## Table of elastic constant C12 and transverse speed of sound for crystals of four elements

The following table holds calculated values of the elastic constant C12 and transverse speed of sound for 14 crystals of four elements. The calculations were done with MACE-MPA-0 in MACE 0.3.16.

```
crystal     structure  C12 (GPa)  transverse speed of sound (km/s)
MgZrAl2O6      P4/mmm         98                              5.21
SrVNiAs2        I-4m2         40                              2.19
FeCoNi5Pd      P4/mmm        163                              3.31
NaSrIn3P4       P-43m         39                              1.66
CsYHf2O6       P4/mmm        103                              3.20
In6As3P2N        P31m         52                              2.09
Cd2SiGeO6          R3        131                              2.96
BaPbSO6         F-43m          8                              1.65
La3Al2RuO9     P4/mmm        152                              3.51
NaLaHf2O6      P4/mmm         80                              3.28
Zn2PdPtO4        R-3m         81                              2.24
Hf2NbCr2N5        R3m        183                              3.32
Au2PtSnO4       P-3m1         91                              1.25
MnWAsP           P3m1        103                              3.14
```

The elastic constant C12 ranges from 8 GPa for BaPbSO6 to 183 GPa for Hf2NbCr2N5. The elastic constant C12 and the transverse speed of sound broadly rise together: the crystals with a higher elastic constant C12 mostly have a higher transverse speed of sound. An exception is seen with Au2PtSnO4 and SrVNiAs2: Au2PtSnO4 has the higher elastic constant C12 (91 GPa against 40 GPa), yet its transverse speed of sound (1.25 km/s) is lower than that of SrVNiAs2 (2.19 km/s). A further exception is found for FeCoNi5Pd and MgZrAl2O6: FeCoNi5Pd has the higher elastic constant C12 (163 GPa against 98 GPa), yet its transverse speed of sound is lower than that of MgZrAl2O6 (3.31 km/s against 5.21 km/s).